The table below lists the volume per atom, density and maximum zone-centre phonon frequency without LO shift of 15 crystals that contain sodium, and every value in it was calculated with CHGNet 0.3.0 in the chgnet package.

\begin{tabular}{lrrrr}
\hline
crystal & structure & volume per atom (Å³) & density (g/cm³) & max. phonon at Γ, no LO shift (cm⁻¹) \\
\hline
NaPt2 & cubic Laves & 18.6 & 12.3 & 172.98 \\
NaHg2 & P6/mmm & 26.5 & 8.9 & 51.10 \\
Na2TaOsO6 & R-3 & 11.9 & 7.2 & 765.37 \\
NaLaTiTaO6 & F-43m & 12.5 & 6.4 & 667.76 \\
NaHf2FeO6 & Amm2 & 14.0 & 6.3 & 830.73 \\
Na2VOsO6 & R-3 & 11.0 & 5.8 & 698.72 \\
NaSbTe2 & R-3m & 32.1 & 5.2 & 86.81 \\
Na2Ni3SbO8 & R-3m & 11.8 & 4.7 & 583.96 \\
NaYAsBr & P4/mmm & 25.4 & 4.4 & 132.70 \\
Na2CrFeF6 & C2/m & 12.4 & 3.6 & 391.58 \\
Na2Be2O3 & P2\_1/c & 9.2 & 2.9 & 828.50 \\
NaF & rock salt & 13.0 & 2.7 & 222.03 \\
NaCl & rock salt & 23.1 & 2.1 & 108.07 \\
NaCNO & R3m & 14.7 & 1.8 & 2183.62 \\
NaH & rock salt & 14.0 & 1.4 & 334.63 \\
\hline
\end{tabular}

Reading down the column, we find that the maximum zone-centre phonon frequency without LO shift is highest for NaCNO, at 2183.62 cm⁻¹, and lowest for NaHg2, at 51.10 cm⁻¹. As a rule of thumb for this table, a larger volume per atom mostly comes with a lower maximum zone-centre phonon frequency without LO shift, even if not every pair of crystals follows it. Not every pair follows the trend, however. NaCNO has a larger volume per atom than Na2Ni3SbO8, with 14.7 Å³ compared with 11.8 Å³, but its maximum zone-centre phonon frequency without LO shift of 2183.62 cm⁻¹ is higher than the 583.96 cm⁻¹ of Na2Ni3SbO8. Likewise, NaHf2FeO6 and Na2CrFeF6 do not follow the pattern. With 14.0 Å³, NaHf2FeO6 has the larger volume per atom, compared with 12.4 Å³ for Na2CrFeF6, and yet the maximum zone-centre phonon frequency without LO shift of NaHf2FeO6, which is 830.73 cm⁻¹, is higher than that of Na2CrFeF6, which is 391.58 cm⁻¹. Averaged over the 7 crystals that contain oxygen, the maximum zone-centre phonon frequency without LO shift is 936.95 cm⁻¹. For all the other crystals, the average is 187.49 cm⁻¹. It is worth remembering that such calculations say nothing about whether each of these crystals can be produced, and a few of them exist only on paper.